Using the unnamed code, the band gap, density and volume per atom of 8 crystals that contain oxygen were calculated with PBE. The results are set out in the table below. The column for mean atomic mass is included for comparison. It is fixed by the formula rather than obtained from the calculations. With PBE, calculated band gaps usually come out smaller than measured ones.

```
crystal	structure	mean atomic mass (u)	band gap (eV)	density (g/cm³)	volume per atom (Å³)
Al2O3	Immm	20.4	5.2	3.7	9.21
BiOF	P4/nmm	81.3	3.1	9.0	15.02
SrTiO3	I4/mcm	36.7	1.9	5.0	12.17
Hf2SiO6	I4/mmm	53.5	0.5	8.7	10.17
Bi5O2	I4/mmm	153.8	0.0	10.1	25.20
Lu2Si2O	P4/mmm	84.4	0.0	8.5	16.50
Hf2O	Pnnm	124.3	0.0	13.3	15.53
Mg5O	P6_3/mmc	22.9	0.0	2.1	18.29
```

As a rule, though not always, the crystals whose volume per atom is larger are those whose band gap is smaller. An exception is BiOF: its volume per atom is larger than that of Hf2SiO6 (15.02 Å³ against 10.17 Å³), yet its band gap is larger (3.1 eV against 0.5 eV).